We calculated the ionisation energy, mean nearest-neighbour distance and band gap of 9 films that contain sulfur with PBE in Quantum ESPRESSO. The results are collected in the table below.

```
crystal           crystal structure                    film  ionisation energy (eV)  mean nearest-neighbour distance (Å)  band gap (eV)
Zn2CdHgS4(11-20)               P3m1                  10.0 Å                   5.871                                 2.39          1.457
CdHgSeS(11-20)                  R3m                   8.6 Å                   5.660                                 2.56          1.011
Al2CS(11-20)                   R-3m                   6.4 Å                   4.705                                 2.09          0.466
Cs2S3(100)                   Cmc2_1                  11.7 Å                   4.192                                 2.63          1.454
RbNaS(111)                        –  9 Å, Na at the surface                   4.136                                 3.30          1.634
Pb3SeS2(100)                   Imm2                   4.3 Å                   4.951                                 2.79          1.739
PbSnS2(110)                  Pmc2_1                  11.9 Å                   4.409                                 2.68          0.851
Ti3S2O4(001)                      –   9 Å, S at the surface                   6.134                                 1.93          0.637
Ba3ZnP2S(110)                P4/mmm                   9.9 Å                   3.343                                 2.72          0.538
```

When the crystals are compared by ionisation energy, those with a higher ionisation energy mostly have a smaller mean nearest-neighbour distance. Compare Pb3SeS2(100) and Cs2S3(100). Pb3SeS2(100) has the higher ionisation energy, 4.951 eV against 4.192 eV. Its mean nearest-neighbour distance, however, is larger: 2.79 Å against 2.63 Å. The tendency also fails for CdHgSeS(11-20) and Al2CS(11-20). CdHgSeS(11-20) has the higher ionisation energy of the two (5.660 eV and 4.705 eV), yet the mean nearest-neighbour distance of CdHgSeS(11-20), 2.56 Å, is larger than the 2.09 Å of Al2CS(11-20).